Calculations with PBE in the unnamed code give the maximum atomic spin moment, formation energy and volume per atom of 7 crystals of space group P3m1, collected in the table below.

```
crystal      max. spin moment of an atom (μB)  formation energy (eV/atom)  volume per atom (Å³)
GdScO3                                   6.77                       -3.37                12.966
LaGd3S6                                  6.88                       -2.05                24.845
TiMnAsP                                  2.61                       -0.71                15.564
TiCo6Si3Ge3                              0.16                       -0.40                12.378
Mn3TeS2                                  4.20                       -0.31                24.959
TaVC2                                    0.28                       -0.05                12.565
TiSiSnC                                  1.08                        0.65                18.281
```

Mn3TeS2 tops the list for volume per atom with 24.959 Å³, while TiCo6Si3Ge3 comes last with 12.378 Å³. By and large, the larger the volume per atom, the larger the maximum atomic spin moment. The tendency has exceptions, among them TiSiSnC and GdScO3. Although the volume per atom of TiSiSnC is larger, at 18.281 Å³ against 12.966 Å³, its maximum atomic spin moment is smaller: 1.08 μB against 6.77 μB.